## Outward shift of the neighbours and maximum shift of a host atom of point defects in crystals that contain molybdenum

Using LAMMPS 22 Jul 2025 at the EAM level, we calculated the outward shift of the neighbours and maximum shift of a host atom of 10 point defects in crystals that contain molybdenum. The values are listed below.

| crystal | crystal structure | defect | mean outward shift of neighbours (Å) | max. shift of a host atom (Å) |
|---|---|---|---|---|
| TaWMo2 | Heusler | Mo-on-Ta antisite, cell of 32 atoms | 0.000 | 0.0 |
| W7Mo | C2/m | Mo vacancy, cell of 31 atoms | −0.056 | 0.1 |
| TaMo3 | R-3m | Ta-on-Mo antisite, cell of 32 atoms | 0.000 | 0.0 |
| TiTaMo4 | Amm2 | Mo vacancy (next to 4 Mo, 2 Ta and 2 Ti), cell of 35 atoms | −0.090 | 0.1 |
| Ta3WMo3 | R3m | Ta vacancy (site 1 of 3), cell of 27 atoms | −0.011 | 0.1 |
| W6Mo | C2/m | W vacancy (next to 2 Mo and 6 W), cell of 27 atoms | −0.052 | 0.1 |
| WMo | CsCl type | Mo vacancy, cell of 31 atoms | −0.051 | 0.1 |
| W3Mo | P2/m | W vacancy (site 2 of 2), cell of 31 atoms | −0.056 | 0.1 |
| Ta4WMo5 | P4/mmm | Mo vacancy (site 1 of 3), cell of 39 atoms | −0.097 | 0.1 |
| ZrMo2 | cubic Laves | Mo-on-Zr antisite, cell of 24 atoms | −0.026 | 0.0 |

As the outward shift of the neighbours becomes larger, the maximum shift of a host atom mostly becomes smaller, with some exceptions. The trend does not hold everywhere. Compare the Ta vacancy in Ta3WMo3 and the Mo-on-Zr antisite in ZrMo2, with an outward shift of the neighbours of −0.011 Å and −0.026 Å respectively. Although the Ta vacancy in Ta3WMo3 has the larger outward shift of the neighbours, its maximum shift of a host atom of 0.1 Å is larger than the 0.0 Å found for the Mo-on-Zr antisite in ZrMo2.